# Transverse speed of sound and elastic constant C11 for a set of crystals that contain scandium

Calculated values of transverse speed of sound and elastic constant C11 are reported here for 16 crystals that contain scandium. All calculations used SevenNet-l3i5 as implemented in SevenNet 0.13.0.

```
crystal      structure  transverse speed of sound (km/s)  C11 (GPa)
Sc2CdTe4           I-4                              1.33         28
ScAlCdTe4          I-4                              1.52         32
La3ScO           Pm-3m                              1.79         94
ScGa3       Cu3Au type                              1.79         95
ScCdGe          P6_3mc                              1.75        103
MgScInC          P-6m2                              2.44        107
ScGa3Cu4O8       P-3m1                              3.01        201
Sc2SnPbO6          R-3                              3.05        205
Sc2GaInO6        P-3m1                              2.95        224
Ba2ScSnO6        Fm-3m                              3.34        228
La2ScAlO6           R3                              2.96        230
ScGaIn2O6        P-6m2                              3.26        232
Mg2ScGa3O8        R-3m                              3.81        258
Sc2InN3         I4/mmm                              4.37        345
ScAlO3             R3c                              4.92        357
Sc4GaN5         I4/mmm                              5.17        369
```

A higher elastic constant C11 mostly goes with a higher transverse speed of sound in this table. Sc2GaInO6 and ScGa3Cu4O8 do not follow this tendency. Sc2GaInO6 has the higher elastic constant C11 (224 GPa against 201 GPa), but its transverse speed of sound is lower (2.95 km/s against 3.01 km/s). The highest transverse speed of sound in the table belongs to Sc4GaN5 (5.17 km/s), the lowest to Sc2CdTe4 (1.33 km/s).